For 11 crystals that contain zirconium we calculated the shear modulus, mean nearest-neighbour distance and Debye temperature with r2SCAN, using the unnamed code. The results are collected in the table below.

```
crystal              shear modulus (GPa)  mean nearest-neighbour distance (Å)  elastic Debye temperature (K)
Li5Zr2 (R-3m)                      13.01                               2.7363                          274.7
ZrTeO (P2_13)                      43.44                               2.3977                          314.7
ZrSnTe (P4/nmm)                    57.43                               3.0118                          311.8
Zr5Sn3 (P6_3/mcm)                  59.87                               2.9150                          332.4
Ce3ZrO8 (Pm-3m)                    83.60                               2.2749                          495.5
Zr2SnC (P6_3/mmc)                  89.26                               2.5114                          442.8
ZrCo2 (cubic Laves)                95.61                               2.5575                          465.2
ZrN (NiAs type)                   152.91                               2.2944                          662.4
Zr2TiTaN4 (P4/mmm)                166.20                               2.2300                          646.9
ZrTi2NbN4 (P4mm)                  166.96                               2.1146                          757.5
ZrHfTi2N4 (P4mm)                  167.24                               2.1109                          678.7
```

In most rows, a higher Debye temperature is paired with a higher shear modulus. Treat this as a tendency, not a rule. A counterexample: ZrTeO (Debye temperature 314.7 K, shear modulus 43.44 GPa) and ZrSnTe (Debye temperature 311.8 K, shear modulus 57.43 GPa). The Debye temperature of ZrTeO is higher, yet its shear modulus is lower.